The table holds 10 films that contain oxygen. It lists their minimum direct gap and ionisation energy. CP2K was used to compute these with PBE+D4. The structures used here come from a relaxation with PBEsol.

| crystal | crystal structure | film | minimum direct gap (eV) | ionisation energy (eV) |
|---|---|---|---|---|
| SiO2(100) | Pna2_1 | 5.1 Å | 6.76 | 8.65 |
| Ca4P2O(100) | I4/mmm | 8.9 Å | 0.91 | 2.89 |
| Li2HIO(001) | Pnma | 13.0 Å | 3.90 | 5.80 |
| Cs2BrClO6(010) | Cm | 12.8 Å | 4.10 | 6.47 |
| ZnO(10-10) | wurtzite | 5.6 Å | 1.37 | 5.88 |
| Ga2O3(100) | C2/m | 17.9 Å | 2.26 | 7.02 |
| Sr4Sb2O(100) | I4/mmm | 9.9 Å | 0.43 | 2.71 |
| Si2N2O(010) | Cmc2_1 | 8.3 Å | 3.09 | 6.57 |
| KLaC2O6(010) | Cm | 10.4 Å | 4.42 | 6.21 |
| Ag2O(111) | Pn-3m | 10.9 Å | 0.37 | 5.03 |

SiO2(100) has the largest minimum direct gap in the table, at 6.76 eV. Ag2O(111) has the smallest, at 0.37 eV. Crystals with a larger minimum direct gap mostly have a higher ionisation energy as well. This is a tendency, not a strict rule. KLaC2O6(010) and Ga2O3(100) go against this tendency. KLaC2O6(010) has the larger minimum direct gap, 4.42 eV against 2.26 eV. Yet its ionisation energy is lower, 6.21 eV against 7.02 eV.